The 9 crystals of space group Pmmn in the table come with their formation energy, lattice parameter a and band gap. These are rVV10 results from the unnamed code.

| crystal | formation energy (eV/atom) | a (Å) | band gap (eV) |
|---|---|---|---|
| TiClO | -2.50 | 3.272 | 0.0 |
| CoSBr | -0.59 | 3.439 | 0.0 |
| FeClO | -1.09 | 3.319 | 0.0 |
| LuSBr | -2.16 | 3.977 | 2.7 |
| WMoTe4 | -0.08 | 3.599 | 0.8 |
| GaSBr | -0.79 | 3.596 | 1.3 |
| CrSBr | -0.94 | 3.571 | 0.4 |
| CuTe | -0.01 | 3.324 | 0.0 |
| CdHgO2 | -0.74 | 3.451 | 0.0 |

Crystals with a larger band gap mostly have a larger lattice parameter a as well. An example against the trend: GaSBr has a band gap of 1.3 eV, WMoTe4 one of 0.8 eV. The lattice parameter a of GaSBr is 3.596 Å, which is smaller than 3.599 Å for WMoTe4.